### Calculated values: volume per atom and density of crystals of three elements

Below are 12 crystals of three elements with their volume per atom and density. The values come from calculations with revTPSS, run in VASP 6.6.1. The mean atomic mass is fixed by the formula. It is not an output of the calculations.

```
crystal,structure,volume per atom (Å³),mean atomic mass (u),density (g/cm³)
ScAl2N3,P3m1,11.9,23.49,3.288
Al3BAs4,P-43m,20.5,48.93,3.967
CuScO2,P6_3/mmc,12.9,35.12,4.506
ScGaN2,P3m1,13.1,35.67,4.526
Mg2ZnO3,P-3m1,9.6,27.00,4.694
LaAlSi,I4_1md,22.4,64.66,4.798
LiBiS2,P4/mmm,21.4,70.01,5.422
GeSnO4,I-4m2,12.4,42.56,5.702
NbAl2Ni,I-4m2,14.5,51.39,5.892
Al2CoRu,P4mm,12.3,53.49,7.207
Ti2TaSi2,P4/mbm,14.9,66.57,7.395
VMoN2,P-3m1,9.3,43.73,7.792
```

- The volume per atom and the mean atomic mass tend to go together. A larger volume per atom usually comes with a higher mean atomic mass.
- One exception is CuScO2 against VMoN2. CuScO2 has the larger volume per atom (12.9 Å³ against 9.3 Å³), but its mean atomic mass is lower: 35.12 u against 43.73 u.
- ScGaN2 and Al2CoRu likewise do not follow the tendency. With 13.1 Å³, the volume per atom of ScGaN2 is larger than the 12.3 Å³ of Al2CoRu. Its mean atomic mass of 35.67 u is nonetheless lower than 53.49 u.
- Of these crystals, 3 contain nitrogen. Their mean volume per atom is 11.4 Å³, against 15.7 Å³ for the others.